Numerical experiment: density and lattice parameter a of crystals of space group I-4

In this experiment 12 crystals of space group I-4 were calculated with rigid-ion Morse in LAMMPS, and their density and lattice parameter a are set out below.

\begin{tabular}{lrr}
\hline
crystal & density (g/cm³) & a (Å) \\
\hline
SrCaZrTiO6 & 4.756 & 5.61 \\
ZrSi2GeO8 & 4.880 & 4.65 \\
Zn4SiSnO8 & 5.139 & 7.05 \\
SrCaTiSnO6 & 5.264 & 5.56 \\
SrMgZrSnO6 & 5.376 & 5.64 \\
Zr2TiGeO8 & 5.547 & 4.97 \\
Zr2SiGeO8 & 5.552 & 4.86 \\
BaCaTiSnO6 & 5.734 & 5.63 \\
SiGeSn2O8 & 6.149 & 4.80 \\
ZrTiSn2O8 & 6.232 & 5.06 \\
Zr2GeSnO8 & 6.300 & 5.03 \\
ZrGeSn2O8 & 6.669 & 5.04 \\
\hline
\end{tabular}

Of the crystals in the table, Zn4SiSnO8 has the largest lattice parameter a, at 7.05 Å, and ZrSi2GeO8 the smallest, at 4.65 Å. Whether the density is high or low tells little about the lattice parameter a of these crystals. A mean lattice parameter a of 4.89 Å is found for the 6 crystals that contain germanium, and of 5.76 Å for the rest.